# Effective hole mass and effective electron mass of crystals that contain aluminium

We calculate the effective hole mass and effective electron mass of 10 crystals that contain aluminium with LDA, using CP2K 2026.2, and collect the results in the table below. The structures come from a prior relaxation with PBE. Unlike the other columns, the mean atomic mass comes directly from the formula rather than from the calculations.

| crystal | structure | hole mass (mₑ) | mean atomic mass (u) | electron mass (mₑ) |
|---|---|---|---|---|
| Sc2AlN3 | C2/m | 0.4 | 26 | 0.28 |
| GaAlN2 | P3m1 | 0.7 | 31 | 0.27 |
| Al5Ga2InN8 | P-42m | 0.6 | 31 | 0.25 |
| Y2ScAl3N6 | Pmmm | 0.3 | 32 | 0.23 |
| AlGa7N8 | Cm | 0.4 | 39 | 0.18 |
| NaAlAsI | Fmmm | 0.9 | 63 | 0.14 |
| Al2Ga3In3N8 | Cm | 0.4 | 45 | 0.12 |
| Al2GaIn4P7 | R3m | 0.2 | 57 | 0.07 |
| Al3Ga2As5 | R3m | 0.1 | 60 | 0.05 |
| AlIn5P6 | Pm | 0.1 | 66 | 0.05 |

The effective electron mass mostly increases along with the effective hole mass: a larger effective hole mass usually comes with a larger effective electron mass. Compared with Sc2AlN3, NaAlAsI has a larger effective hole mass (0.9 mₑ against 0.4 mₑ) but a smaller effective electron mass (0.14 mₑ against 0.28 mₑ), contrary to the trend.